Lattice parameter a and density of states near the Fermi level for crystals of space group P3m1 that contain antimony

This memo covers 12 crystals of space group P3m1 that contain antimony. Their lattice parameter a and density of states near the Fermi level were calculated with SIESTA using WC, and the results are tabulated below.

```
crystal	a (Å)	DOS within 0.2 eV of the Fermi level (states/eV per atom)
InCoNi2Sb	4.136	0.808
NiAuSnSb	4.126	0.440
MgGeSb2	4.483	0.428
InNi2AuSb	4.255	0.410
InNi2AgSb	4.242	0.370
InNi2CuSb	4.182	0.370
InAuPdSb	4.205	0.355
AlInSbN	3.906	0.230
AlGa2SbAs2N2	3.300	0.197
AlIn3Sb3N	4.290	0.196
In2SbP	4.392	0.062
Ga2SbP	4.098	0.055
```

For this set of crystals, knowing the lattice parameter a gives little guide to the density of states near the Fermi level. The density of states near the Fermi level ranges from 0.055 states/eV per atom for Ga2SbP to 0.808 states/eV per atom for InCoNi2Sb. Splitting the table, the 5 crystals that contain nickel give a mean density of states near the Fermi level of 0.480 states/eV per atom and the others 0.218 states/eV per atom. The lattice parameter a hardly differs between InCoNi2Sb and NiAuSnSb (4.136 Å, 4.126 Å), whereas the density of states near the Fermi level does (0.808 states/eV per atom, 0.440 states/eV per atom).